This table holds band gap, maximum zone-centre phonon frequency without LO shift and volume per atom for 6 crystals of space group P-4m2. The values come from PBE+D3 calculations in SIESTA 5.4.2.

| crystal | band gap (eV) | max. phonon at Γ, no LO shift (cm⁻¹) | volume per atom (Å³) |
|---|---|---|---|
| MgHgI4 | 1.96 | 319 | 41.468 |
| HgCdTe2 | 0.18 | 164 | 34.346 |
| MgHgBr4 | 2.21 | 340 | 32.846 |
| HgCdSe2 | 0.00 | 195 | 28.526 |
| CdHgS2 | 0.40 | 295 | 25.056 |
| MgHgS2 | 1.35 | 371 | 24.288 |

The highest maximum zone-centre phonon frequency without LO shift belongs to MgHgS2, the lowest to HgCdTe2. As a rule, a larger band gap goes with a higher maximum zone-centre phonon frequency without LO shift in this table.

MgHgI4 runs against this: its band gap is larger than that of MgHgS2 (1.96 eV against 1.35 eV), but its maximum zone-centre phonon frequency without LO shift is lower (319 cm⁻¹ against 371 cm⁻¹). Mean maximum zone-centre phonon frequency without LO shift: 218 cm⁻¹ for the 3 crystals that contain cadmium, 343 cm⁻¹ for the rest.